The table below lists the density and lattice parameter a of 14 crystals of space group P4mm that contain oxygen, which we calculate with PBEsol in ABINIT 10.8.3.

| crystal | density (g/cm³) | a (Å) |
|---|---|---|
| TiPbSO2 | 6.46 | 3.7931 |
| ZrTiSn2O6 | 5.87 | 3.9175 |
| Sr2ZrPbO6 | 6.40 | 4.1591 |
| KNbO3 | 4.67 | 3.9702 |
| MgTiO3 | 3.27 | 3.6817 |
| CaTiO3 | 3.89 | 3.8011 |
| Ba2HfTiO6 | 7.33 | 5.7168 |
| HfPbO3 | 10.28 | 4.0950 |
| RbNbO3 | 4.68 | 3.8236 |
| NaNbO3 | 4.40 | 3.9163 |
| TiGeO3 | 4.54 | 3.7146 |
| BaTiO3 | 6.10 | 3.9574 |
| HfSnPb2O6 | 9.66 | 5.7764 |
| TiPbTeO2 | 7.20 | 3.8606 |

The table shows a general tendency for the density to increase along with the lattice parameter a, although not in every case. Compared with TiPbSO2, KNbO3 has a larger lattice parameter a, 3.9702 Å against 3.7931 Å, but a density that is lower, 4.67 g/cm³ against 6.46 g/cm³.